A computational survey of band gap and formation energy in crystals of space group R3c

The table lists the band gap and formation energy of 18 crystals of space group R3c, calculated at the PBEsol level with the unnamed code.

```
crystal	band gap (eV)	formation energy (eV/atom)
ScBiO3	3.083	-2.43
TiZnO3	2.891	-2.44
InBiC3N6	2.600	0.12
AlInC3N6	2.356	-0.22
AlBiS3	1.322	-0.70
CrBiO3	1.186	-1.61
LiNbSe3	0.451	-0.76
NbAgS3	0.226	-0.55
NbCuS3	0.184	-0.62
CaHgBr3	0.000	-1.34
Ag3SbO4	0.000	-0.51
SrHgCl3	0.000	-1.56
CaHgH3	0.000	-0.12
VAgS3	0.000	-0.44
TiVO3	0.000	-2.69
TiGaO3	0.000	-2.33
CaHgF3	0.000	-2.58
SrHgF3	0.000	-2.55
```

The band gap and the formation energy do not appear to be correlated in any systematic way for these crystals. Averaged over the 3 crystals that contain titanium, the formation energy is −2.49 eV/atom. The other crystals average −1.06 eV/atom. Among the crystals considered, InBiC3N6 has the highest formation energy (0.12 eV/atom), while TiVO3 has the lowest (−2.69 eV/atom). As is usual for PBEsol, the computed band gaps should be expected to lie below measured gaps.